# Density, minimum direct gap, mean nearest-neighbour distance and formation energy of crystals that contain selenium

This table gives density, minimum direct gap, mean nearest-neighbour distance and formation energy for 12 crystals that contain selenium. They were computed in VASP at the r2SCAN level.

```
crystal             density (g/cm³)  minimum direct gap (eV)  mean nearest-neighbour distance (Å)  formation energy (eV/atom)
Al4SeCN2 (I-42m)               3.59                     0.90                                1.996                      -0.924
Zn2PHSe5 (P-1)                 4.05                     2.14                                2.093                      -0.350
ZnCd3SeS3 (R3m)                4.86                     1.54                                2.442                      -0.810
Mg4CdSe2S3 (R3m)               3.14                     2.77                                2.487                      -1.402
Zn2Pb2Se3S (Pm)                6.36                     1.49                                2.518                      -0.684
In4CdP4Se (R3m)                4.89                     0.87                                2.554                      -0.435
CdHgSeS (R3m)                  6.40                     0.17                                2.592                      -0.494
MgZn2Se2S (P3m1)               5.18                     1.01                                2.610                      -0.879
MgSn2SeS2 (I4/mmm)             4.69                     0.96                                2.666                      -0.749
Cd4SeS3 (C2/m)                 6.16                     0.41                                2.723                      -0.692
Na4SeS (Amm2)                  2.64                     2.19                                2.876                      -1.182
K6SeS2 (I4/mmm)                1.98                     2.67                                3.233                      -1.272
```

The formation energy and the density tend to rise together: a higher formation energy usually goes with a higher density. Zn2PHSe5 and MgZn2Se2S go against this tendency. The formation energy of Zn2PHSe5 is higher (-0.350 eV/atom against -0.879 eV/atom), yet its density is lower: 4.05 g/cm³ against 5.18 g/cm³. These results do not establish that every listed crystal can be synthesized. Some are known only from calculations.